### Young's modulus, volume per atom and bulk modulus of crystals of space group I-4

The values in this table are Young's modulus, volume per atom and bulk modulus for 9 crystals of space group I-4, calculated in GPAW 26.7.0 at the PBEsol level.

```json
[
  {"crystal": "YV2InO8", "Young's modulus (GPa)": 133, "volume per atom (Å³)": 11.235, "bulk modulus (GPa)": 156.94},
  {"crystal": "GaCu2BSe4", "Young's modulus (GPa)": 99, "volume per atom (Å³)": 19.087, "bulk modulus (GPa)": 84.16},
  {"crystal": "ZnAlCdAgS4", "Young's modulus (GPa)": 63, "volume per atom (Å³)": 21.235, "bulk modulus (GPa)": 72.41},
  {"crystal": "BaSrMo2O8", "Young's modulus (GPa)": 76, "volume per atom (Å³)": 15.408, "bulk modulus (GPa)": 67.09},
  {"crystal": "Ga2CuAgSe4", "Young's modulus (GPa)": 63, "volume per atom (Å³)": 23.063, "bulk modulus (GPa)": 66.47},
  {"crystal": "ZnCdSn2As4", "Young's modulus (GPa)": 72, "volume per atom (Å³)": 26.403, "bulk modulus (GPa)": 58.54},
  {"crystal": "GaInAg2Te4", "Young's modulus (GPa)": 44, "volume per atom (Å³)": 31.246, "bulk modulus (GPa)": 47.64},
  {"crystal": "NaGa2AgSe4", "Young's modulus (GPa)": 31, "volume per atom (Å³)": 25.539, "bulk modulus (GPa)": 46.34},
  {"crystal": "LiZnPSe4", "Young's modulus (GPa)": 30, "volume per atom (Å³)": 24.209, "bulk modulus (GPa)": 26.12}
]
```

Crystals with a larger volume per atom tend to have a lower bulk modulus, though this is a tendency rather than a strict rule. An example that does not fit is ZnCdSn2As4 against LiZnPSe4: 26.403 Å³ against 24.209 Å³ in volume per atom, but 58.54 GPa against 26.12 GPa in bulk modulus, so the bulk modulus of ZnCdSn2As4 is higher.